I used VASP with HSE06 to calculate the band gaps of 10 crystals that contain titanium. The table collects the results. Before the calculations, the crystal structures had been relaxed with r2SCAN. No calculation was needed for the mean atomic mass, since the formula fixes it.

```
crystal	mean atomic mass (u)	band gap (eV)
Ca2TiSnO6 (R3)	34	4.86
Hf2TiPb3O9 (Pm)	78	3.89
NaTi2BiO6 (P4/mmm)	42	3.41
Zr3TiSe2O6 (Pm)	48	1.95
Ba4Ti3SnS12 (I4mm)	60	0.66
TiAlN2 (P4/mmm)	26	0.00
TiNbSi4 (C2/m)	42	0.00
TiPt (CsCl type)	121	0.00
Ti5Si3 (P6_3/mcm)	40	0.00
TiRh (P4/mmm)	75	0.00
```

I see no clear relation between the mean atomic mass and the band gap in this table. Separating out the 4 crystals that contain oxygen gives a mean band gap of 3.53 eV for them and 0.11 eV for the rest.